Using the unnamed code at the PBEsol level, we calculated the refractive index, density, volume per atom and static permittivity of 6 crystals of space group Cm. The values are listed below.

| crystal | long-wavelength refractive index | density (g/cm³) | volume per atom (Å³) | static relative permittivity |
|---|---|---|---|---|
| La3YO6 | 2.19 | 6.5 | 15.3 | 25.27 |
| Sc2AlIn2N5 | 2.93 | 6.2 | 11.2 | 43.39 |
| ZrHfTi2O8 | 2.21 | 5.2 | 13.2 | 20.47 |
| B4As3P | 3.10 | 4.8 | 13.0 | 9.76 |
| Al4GaInN6 | 2.29 | 4.6 | 11.4 | 9.67 |
| MgCd5S6 | 2.42 | 4.4 | 24.3 | 9.12 |

The density and the static permittivity broadly move together. A crystal with a higher density will usually have a higher static permittivity, though not always. Compare La3YO6 with Sc2AlIn2N5: La3YO6 has the higher density (6.5 g/cm³ against 6.2 g/cm³) but the lower static permittivity (25.27 against 43.39). The density ranges from 4.4 g/cm³ for MgCd5S6 to 6.5 g/cm³ for La3YO6.